For 9 point defects in crystals that contain arsenic, the maximum gap near the Fermi level and change in volume per atom were calculated with r2SCAN using VASP. The results are given below.

\begin{tabular}{lrrrr}
\hline
crystal & crystal structure & defect & max. gap near the Fermi level (eV) & change in volume (\%) \\
\hline
Al2Ga3As5 & R3m & Sn-doped, cell of 30 atoms & 0.6 & 1.7 \\
AlGa5As6 & Pm & Sn-doped, cell of 24 atoms & 0.8 & 3.4 \\
BAs & zinc blende & Zn-doped, cell of 32 atoms & 1.2 & 3.2 \\
GaAlAs2 & P-4m2 & Cd-doped, cell of 32 atoms & 1.3 & 1.2 \\
AlGaAsP & Pmm2 & Cd-doped, cell of 32 atoms & 1.4 & 1.2 \\
Al2GaAs3 & P3m1 & Mg-doped, cell of 24 atoms & 1.6 & 1.3 \\
Al2GaAsP2 & Imm2 & Sn-doped, cell of 30 atoms & 1.7 & 1.4 \\
Al3As2P & Imm2 & Sn-doped, cell of 30 atoms & 1.8 & 1.2 \\
Al4AsP3 & Pm & 6.25\% Zn & 2.0 & -0.2 \\
\hline
\end{tabular}

- In most cases, a larger maximum gap near the Fermi level goes with a smaller change in volume per atom.
- The tendency does not hold for Sn-doped Al2GaAsP2 and Cd-doped GaAlAs2. The maximum gap near the Fermi level of Sn-doped Al2GaAsP2 is larger, 1.7 eV against 1.3 eV, but its change in volume per atom, 1.4 %, is larger than that of Cd-doped GaAlAs2, 1.2 %.
- At 3.4 %, the change in volume per atom of Sn-doped AlGa5As6 is the largest in the set. That of Al4AsP3 with 6.25% Zn, -0.2 %, is the smallest.
- For the 4 crystals that contain phosphorus, the mean change in volume per atom is 0.9 %. For the remaining crystals it is 2.2 %.